### Poisson's ratio, Young's modulus and Debye temperature of crystals of four elements

I ran PET-OMat-S calculations in UPET on 16 crystals of four elements to get their Poisson's ratio, Young's modulus and Debye temperature. The table gives the results.

```
crystal,structure,Poisson's ratio,Young's modulus (GPa),elastic Debye temperature (K)
AlIn6Sb2As5,Cm,0.28,62,230
Ce2GaSb4As,I4mm,0.34,57,192
BeCd2Te2Se,I-4m2,0.31,51,207
VAlSiC,R3m,0.26,215,660
Ta2NbCN2,Amm2,0.26,425,554
Al3Ga3In2N8,Pm,0.26,231,596
TiCo6Si5Ge,P-6m2,0.24,312,632
Zr2Hf4C5N,Cm,0.20,413,567
Fe3CoAg4Pt4,Pmm2,0.33,146,276
HfZnGa2N4,I-42m,0.31,173,432
Zn3Cd4HgTe8,C2,0.31,42,173
TaAlNiRu,P4mm,0.36,161,325
Mg2Mn6CN,P4/mmm,0.24,150,472
InSiCN,P3m1,0.22,260,621
Zn2Cd2SeS3,P3m1,0.33,58,254
Si6GeSnC4,Cm,0.24,206,620
```

As a rule, a higher Debye temperature goes with a higher Young's modulus in this table. VAlSiC does not fit this: its Debye temperature is higher than that of Ta2NbCN2 (660 K against 554 K), yet its Young's modulus is lower (215 GPa against 425 GPa).